# Calculated effective hole mass, band gap and mean nearest-neighbour distance for crystals of space group Pc that contain selenium

Listed here are 9 crystals of space group Pc that contain selenium with their effective hole mass, band gap and mean nearest-neighbour distance, as calculated with r2SCAN in VASP.

| crystal | hole mass (mₑ) | band gap (eV) | mean nearest-neighbour distance (Å) |
|---|---|---|---|
| Cd2Pb2TeSe2S | 0.7 | 0.8 | 2.802 |
| ZrHfSe4 | 0.3 | 1.0 | 2.647 |
| NaIn2AgSe4 | 0.4 | 0.9 | 2.629 |
| HfTiSe4 | 0.3 | 0.5 | 2.566 |
| ZnCd3Se4 | 0.3 | 1.2 | 2.555 |
| Li2MgSnSe4 | 0.6 | 2.4 | 2.539 |
| Li2MgSnSe3S | 0.7 | 2.5 | 2.465 |
| Li2MgSnSe2S2 | 0.7 | 2.7 | 2.448 |
| Li2AlGaSe4 | 0.5 | 3.0 | 2.436 |

I see a general tendency for the mean nearest-neighbour distance to be smaller in crystals whose band gap is larger. The mean nearest-neighbour distance of ZrHfSe4 is larger than that of HfTiSe4 (2.647 Å against 2.566 Å), even though ZrHfSe4 has the larger band gap (1.0 eV against 0.5 eV). No crystal here exceeds the mean nearest-neighbour distance of Cd2Pb2TeSe2S, which is 2.802 Å, and none falls below that of Li2AlGaSe4, which is 2.436 Å.